Data set of band gap and mean nearest-neighbour distance for crystals of space group I-4m2 that contain arsenic

For 9 crystals of space group I-4m2 that contain arsenic, the table reports the band gap and mean nearest-neighbour distance. These are calculated values: VASP was used with r2SCAN throughout.

```
crystal,band gap (eV),mean nearest-neighbour distance (Å)
GaIn2SbAs2,0.00,2.6103
In2CuAsSe2,0.00,2.5301
GaInSbAs,0.00,2.5950
Bi2AsSeCl,0.00,3.0011
Ga3SbAs2,0.42,2.5032
AlIn2Sb2As,0.46,2.6780
Al2InAs3,1.58,2.4927
Al3Ga2As5,1.61,2.4557
Ga3AsP2,1.75,2.3820
```

The mean nearest-neighbour distance ranges from 2.3820 Å for Ga3AsP2 to 3.0011 Å for Bi2AsSeCl. There is a tendency, with some exceptions, for the mean nearest-neighbour distance to be smaller in crystals where the band gap is larger. Not every pair follows the trend. AlIn2Sb2As, whose band gap is larger than that of In2CuAsSe2 (0.46 eV versus 0.00 eV), has a mean nearest-neighbour distance of 2.6780 Å, which is larger than the 2.5301 Å found for In2CuAsSe2.